## Copper-doped crystals: maximum gap near the Fermi level, change in volume per atom and substitution energy

For each of 12 copper-doped crystals, the table shows the maximum gap near the Fermi level, change in volume per atom and substitution energy. These figures were computed with PBEsol, using VASP 6.6.1.

```
crystal     crystal structure                      defect  max. gap near the Fermi level (eV)  change in volume (%)  substitution energy (eV)
Zn2Al3GaO8               R-3m  Cu-doped, cell of 28 atoms                                2.46                  -0.1                      2.67
MgZn5Se3S3               P3m1  Cu-doped, cell of 36 atoms                                1.31                  -0.7                      1.53
Mg3ZnO4                 Pm-3m  Cu-doped, cell of 32 atoms                                1.32                  -0.4                      2.03
ZnCr2O4              I4_1/amd  Cu-doped, cell of 28 atoms                                1.21                  -0.6                      1.83
MgZn3O4                    Pm  Cu-doped, cell of 32 atoms                                0.36                  -0.2                      2.55
Zn3Cd2S5                  R3m  Cu-doped, cell of 30 atoms                                1.16                  -0.9                      1.71
CdTe              zinc blende  Cu-doped, cell of 32 atoms                                0.61                  -2.4                      1.12
Mg5ZnO6                  Cmmm  Cu-doped, cell of 48 atoms                                2.02                   0.1                      5.10
ZnCdTe2                  P3m1  Cu-doped, cell of 36 atoms                                0.60                  -2.1                      0.92
Zn2TeS                    R3m  Cu-doped, cell of 28 atoms                                0.43                  -1.7                      0.93
Li2PtH4                I4/mmm  Cu-doped, cell of 28 atoms                                0.87                  -2.8                      2.43
Al2O3                    R-3c  Cu-doped, cell of 40 atoms                                4.49                   0.7                      7.21
```

The substitution energy mostly follows the change in volume per atom. A larger change in volume per atom usually comes with a higher substitution energy. Compare Cu-doped MgZn5Se3S3 with Cu-doped Li2PtH4. With -0.7 % against -2.8 %, Cu-doped MgZn5Se3S3 has the larger change in volume per atom. Its substitution energy, however, is lower, at 1.53 eV against 2.43 eV. At one end of the substitution energy column stands Cu-doped Al2O3 with 7.21 eV. At the other end stands Cu-doped ZnCdTe2 with 0.92 eV. Of the crystals listed, 6 contain oxygen. Their mean substitution energy is 3.56 eV, while the remaining crystals average 1.44 eV. The defects are neutral. Their energies are for atoms exchanged with the pure elements.